This table gives formation energy, volume per atom and band gap for 16 crystals of space group Pm. Calculations done in VASP at the r2SCAN level. The mean atomic mass column comes from the formula, not from the calculations.

```
crystal        formation energy (eV/atom)  volume per atom (Å³)  mean atomic mass (u)  band gap (eV)
Ti2TaPd3Si2Ge                     -0.7103                 15.09                 80.53           0.00
Ni3PtSi2Ge2                       -0.4168                 13.42                 71.57           0.00
Hf2NiPtSi4                        -0.5875                 14.69                 90.39           0.00
NiPd3Pt2Si3                       -0.6763                 13.79                 94.71           0.00
TiPtRu2Si4                        -0.6233                 14.35                 69.68           0.00
Co2Ni2SiGe3                       -0.2548                 12.72                 60.15           0.00
Cu5PdSn2                          -0.0802                 14.41                 82.70           0.00
TiRuWN3                           -0.5709                 10.20                 62.47           0.00
TaNbW2Si6Ge2                      -0.2690                 14.37                 79.61           0.00
Co2Pt2Si3Ge                       -0.5273                 13.51                 83.11           0.00
Ga2In2SbAsP2                      -0.3442                 25.61                 78.46           0.32
Si5Ge11                            0.0197                 21.84                 58.71           0.39
MgCdHg2SeS3                       -0.6836                 25.89                 89.13           0.65
Cd10Te3Se5S2                      -0.6796                 29.98                 98.29           0.73
Nb2SbPO10                         -2.1711                 13.85                 35.61           0.87
ZnCd3Se4                          -0.7616                 27.27                 89.81           1.15
```

Most crystals here follow one pattern. The larger the volume per atom, the larger the band gap. A few break it. Not all pairs follow. For Ti2TaPd3Si2Ge, volume per atom is 15.09 Å³ and band gap is 0.00 eV. For Nb2SbPO10, volume per atom is 13.85 Å³ and band gap is 0.87 eV. So the larger volume per atom comes with the smaller band gap here.

Similar volume per atom, different band gap: NiPd3Pt2Si3 (13.79 Å³, 0.00 eV) and Nb2SbPO10 (13.85 Å³, 0.87 eV). For volume per atom, Cd10Te3Se5S2 is at the top with 29.98 Å³ and TiRuWN3 at the bottom with 10.20 Å³.